The maximum gap near the Fermi level and substitution energy of 17 bismuth-doped crystals were obtained from PBEsol calculations run in Quantum ESPRESSO 7.5, and the results are tabulated here.

```
crystal    crystal structure                                                                 defect  max. gap near the Fermi level (eV)  substitution energy (eV)
Si4Ge                   R-3m                                             Bi-doped, cell of 30 atoms                               0.326                     1.634
Ag3SbS3                  R3c                                             Bi-doped, cell of 28 atoms                               0.414                    −0.074
Na3Sb                   Cmcm  Bi-doped, −1.2% biaxial strain in the (11-20) plane, cell of 32 atoms                               0.361                     0.225
ZrHfGe2O8                I-4                                             Bi-doped, cell of 24 atoms                               2.263                     3.818
CaPbS2                  R-3m                                             Bi-doped, cell of 28 atoms                               1.184                     3.450
SiC                   P6_3mc                                             Bi-doped, cell of 32 atoms                               1.887                     6.597
Si2SnO6                   C2                                             Bi-doped, cell of 36 atoms                               2.172                     2.457
Si3N4                   P31c                                             Bi-doped, cell of 28 atoms                               1.962                     7.976
Ba2TiSnO6               P4mm                                             Bi-doped, cell of 40 atoms                               1.374                     2.908
CaLiSb                P4/nmm      Bi-doped, +1% biaxial strain in the (001) plane, cell of 24 atoms                               0.725                     0.373
MgGa2GeN4               Pmm2      Bi-doped, +2% biaxial strain in the (001) plane, cell of 32 atoms                               0.795                     3.596
Mg2SiGeO6                 R3                                             Bi-doped, cell of 40 atoms                               3.245                     8.301
Ge3Sn3N8                 P-6                                             Bi-doped, cell of 28 atoms                               0.235                     2.748
MgSiO3                   R-3                                             Bi-doped, cell of 40 atoms                               3.373                     8.681
SiGe2SnO8                 C2                                             Bi-doped, cell of 24 atoms                               1.552                     3.335
SiSn3S8                    –                                      Bi-doped, sheet, cell of 24 atoms                               0.840                     1.271
SiGeO4                C222_1                                             Bi-doped, cell of 24 atoms                               3.179                     3.541
```

Where the substitution energy was higher, the maximum gap near the Fermi level was usually larger too. One counterexample was Bi-doped MgGa2GeN4, whose substitution energy of 3.596 eV was higher than that of Bi-doped Si2SnO6, at 2.457 eV. Its maximum gap near the Fermi level, 0.795 eV, was nevertheless smaller than the 2.172 eV found for Bi-doped Si2SnO6. Another exception concerned Bi-doped Ge3Sn3N8 and Bi-doped CaLiSb. Although Bi-doped Ge3Sn3N8 had the higher substitution energy, at 2.748 eV against 0.373 eV, its maximum gap near the Fermi level was smaller, at 0.235 eV against 0.725 eV for Bi-doped CaLiSb. The calculated substitution energy was highest for Bi-doped MgSiO3 (8.681 eV) and lowest for Bi-doped Ag3SbS3 (−0.074 eV). The 3 crystals that contain antimony had a mean substitution energy of 0.175 eV, the others one of 4.308 eV. For Bi-doped MgGa2GeN4 the substitution energy was 3.596 eV and the maximum gap near the Fermi level 0.795 eV. For Bi-doped SiGeO4 the substitution energy was almost the same, 3.541 eV, while the maximum gap near the Fermi level was clearly different, 3.179 eV.

The defects carried no charge. Their energies referred to exchange of atoms with the pure elements.